Calculated surface energy and electron affinity for films that contain aluminium

The table summarizes the surface energy and electron affinity computed for 13 films that contain aluminium, using the PBEsol method as implemented in VASP.

| crystal | crystal structure | film | surface energy (J/m²) | electron affinity (eV) |
|---|---|---|---|---|
| GaAlN2(100) | Pca2_1 | 13.6 Å | 2.056 | 3.5 |
| AlGaInAs3(100) | Imm2 | 6.2 Å | 0.712 | 4.9 |
| AlB2PN2(100) | Imm2 | 6.7 Å | 0.880 | 4.1 |
| Al2Ga2SbAs3(11-20) | R3m | 6.1 Å | 0.714 | 5.0 |
| Al2Ga2GeO8(001) | C2/m | 7.6 Å | 1.398 | 5.4 |
| CaAlAs(11-20) | P3m1 | 4.0 Å | 0.781 | 3.2 |
| AlGa2N3(010) | Imm2 | 4.7 Å | 2.054 | 4.1 |
| AlIn5As6(010) | Cm | 19.2 Å | 0.554 | 4.4 |
| GaAlSb2(010) | Pmc2_1 | 22.5 Å | 0.545 | 4.1 |
| AlBPN(11-20) | P3m1 | 9.5 Å | 1.419 | 3.5 |
| AlGa4Sb5(11-20) | R3m | 8.7 Å | 0.566 | 4.1 |
| KAlTe2(101) | I4/mcm | 5.3 Å | 0.144 | 2.3 |
| AlGa4As5(100) | Imm2 | 6.0 Å | 0.767 | 4.9 |

With 2.056 J/m², the surface energy of GaAlN2(100) is the highest in the set. The lowest surface energy, 0.144 J/m², is calculated for KAlTe2(101). Within this table, the electron affinity shows no systematic dependence on the surface energy. Although the surface energies of Al2Ga2GeO8(001) and AlBPN(11-20) are almost equal, at 1.398 J/m² and 1.419 J/m², their electron affinities differ markedly, at 5.4 eV and 3.5 eV.